# Table of density of states near the Fermi level and defect formation energy for silicon vacancies in crystals that contain silicon

In the following table, 11 silicon vacancies in crystals that contain silicon are compared by their density of states near the Fermi level and defect formation energy, as calculated with PBEsol in VASP 6.6.1.

| crystal | crystal structure | defect | DOS within 0.4 eV of the Fermi level (states/eV per atom) | defect formation energy (eV) |
|---|---|---|---|---|
| Si3C | P-4m2 | Si vacancy (next to 4 Si), cell of 31 atoms | 0.12 | -1.0 |
| HfSi2 | Cmcm | Si vacancy (next to 6 Hf and 2 Si), cell of 29 atoms | 0.24 | 0.1 |
| ZrPtSi2 | Pmn2_1 | Si vacancy (next to 4 Pt, 3 Si and 3 Zr), cell of 31 atoms | 0.36 | 0.3 |
| SrTiSi2 | Pmc2_1 | Si vacancy (4-fold site), cell of 31 atoms | 0.84 | 1.2 |
| ZrTi3Si8 | Cm | Si vacancy (site 1 of 6), cell of 23 atoms | 0.34 | 1.4 |
| SrAuSi3 | I4mm | Si vacancy (5-fold site), +0.75% biaxial strain in the (001) plane, cell of 24 atoms | 0.30 | 1.5 |
| TiPtSi2 | Pm | Si vacancy (site 1 of 8), cell of 31 atoms | 0.66 | 2.1 |
| LaSi | Pnma | Si vacancy, cell of 31 atoms | 0.87 | 2.3 |
| SrSi2 | R-3m | Si vacancy, cell of 35 atoms | 0.32 | 2.6 |
| WMoSi4 | Cmmm | Si vacancy (next to 2 Mo, 5 Si and 3 W), cell of 35 atoms | 0.33 | 3.1 |
| Ta2Si3C5 | R3m | Si vacancy (site 1 of 3), cell of 39 atoms | 0.30 | 4.6 |

A trend linking the defect formation energy to the density of states near the Fermi level cannot be discerned among these values. Values of the defect formation energy extend from 4.6 eV in the case of the Si vacancy in Ta2Si3C5 to -1.0 eV in the case of the Si vacancy in Si3C. For the neutral defects listed, energies refer to exchange of atoms with the pure elements.